Listed below are 7 crystals that contain titanium with their Fermi velocity and volume per atom, as calculated with r2SCAN+D3(BJ)-ATM in the unnamed plane-wave code. Unlike the other columns, the mean atomic mass was derived from the formula rather than calculated.

```
crystal           mean Fermi velocity (×10⁵ m/s)  volume per atom (Å³)  mean atomic mass (u)
TiN (rock salt)                            7.403                 9.411                  30.9
Ti2CN (R-3m)                               6.219                 9.723                  30.4
TiAl2Ag (P4/mmm)                           4.491                15.915                  52.4
TiCu (P4/nmm)                              3.946                13.929                  55.7
HfTiCN (P3m1)                              3.581                11.299                  63.1
Ti2SeS (P-6m2)                             2.399                15.730                  51.7
TiTe (WC type)                             2.064                20.893                  87.7
```

The crystals with the higher Fermi velocity generally had the smaller volume per atom. The tendency did not hold for TiAl2Ag and HfTiCN. With a higher Fermi velocity (4.491 ×10⁵ m/s against 3.581 ×10⁵ m/s), TiAl2Ag nevertheless had the larger volume per atom of the two (15.915 Å³ against 11.299 Å³).

The 3 crystals that contain nitrogen had a mean Fermi velocity of 5.734 ×10⁵ m/s, the others a mean of 3.225 ×10⁵ m/s. No crystal in the table exceeded TiN in Fermi velocity, which came to 7.403 ×10⁵ m/s, and none fell below TiTe, at 2.064 ×10⁵ m/s.